Each row of the table is one of 9 films that contain antimony. The band gap and surface energy are given for each. The calculations used PBEsol and were run in CP2K 2026.2.

| crystal | crystal structure | film | band gap (eV) | surface energy (J/m²) |
|---|---|---|---|---|
| AlGa2Sb3(110) | C222_1 | 17.4 Å | 0.55 | 0.79 |
| HfTiCo2Sb2(11-20) | R3m | 8.4 Å | 0.16 | 1.95 |
| In6SbAs5(010) | Cm | 6.5 Å | 0.17 | 0.56 |
| SrZn2Sb2(11-20) | P-3m1 | 9.0 Å | 0.65 | 0.48 |
| Ni3Sb(100) | Pmmn | 4.2 Å | 0.00 | 1.31 |
| NiCuSb2(11-20) | P-3m1 | 6.1 Å | 0.00 | 0.99 |
| In3Sb2P(010) | Imm2 | 6.7 Å | 0.26 | 0.49 |
| Ga5Sb4As(100) | I-4 | 9.5 Å | 0.81 | 0.68 |
| In2SbAs(11-20) | P3m1 | 8.9 Å | 0.96 | 0.36 |

Compare two groups. Group one: the 3 crystals that contain arsenic, with a mean band gap of 0.65 eV. Group two: the rest, with 0.27 eV. The surface energy and the band gap tend to move in opposite directions in this table. A crystal with a higher surface energy will most often have a smaller band gap. A few may break the pattern. Here is a case that breaks the rule. AlGa2Sb3(110) has a surface energy of 0.79 J/m², In6SbAs5(010) one of 0.56 J/m². So the surface energy is higher for AlGa2Sb3(110). Its band gap is 0.55 eV, though, and that is larger than 0.17 eV for In6SbAs5(010).